Using CP2K at the PBE+D3 level, we obtain the Young's modulus, elastic constant C13, elastic constant C12 and transverse speed of sound for 10 crystals of space group R-3m. The table below summarizes them.

| crystal | Young's modulus (GPa) | C13 (GPa) | C12 (GPa) | transverse speed of sound (km/s) |
|---|---|---|---|---|
| Lu2BiAs | 106.9 | 50.36 | 33 | 2.064 |
| LiSbS2 | 76.4 | 25.38 | 30 | 2.802 |
| LiSbSe2 | 68.0 | 24.06 | 26 | 2.309 |
| P2Se3 | 61.5 | 17.80 | 28 | 2.305 |
| LiSbTe2 | 57.6 | 22.22 | 21 | 2.023 |
| LiAgH2 | 44.5 | 14.45 | 19 | 1.909 |
| Sr2Zn4InTl | 37.9 | 26.31 | 25 | 1.458 |
| CsRbH2 | 18.1 | 5.21 | 4 | 1.577 |
| CsRbCl2 | 16.1 | 9.06 | 7 | 1.486 |
| CsRbBr2 | 14.1 | 8.01 | 6 | 1.302 |

As a rule, though not without exception, the crystals with the higher Young's modulus also show the higher transverse speed of sound. One exception concerns Lu2BiAs and LiSbSe2: Lu2BiAs has the higher Young's modulus, 106.9 GPa compared with 68.0 GPa, but its transverse speed of sound, 2.064 km/s, is lower than the 2.309 km/s of LiSbSe2.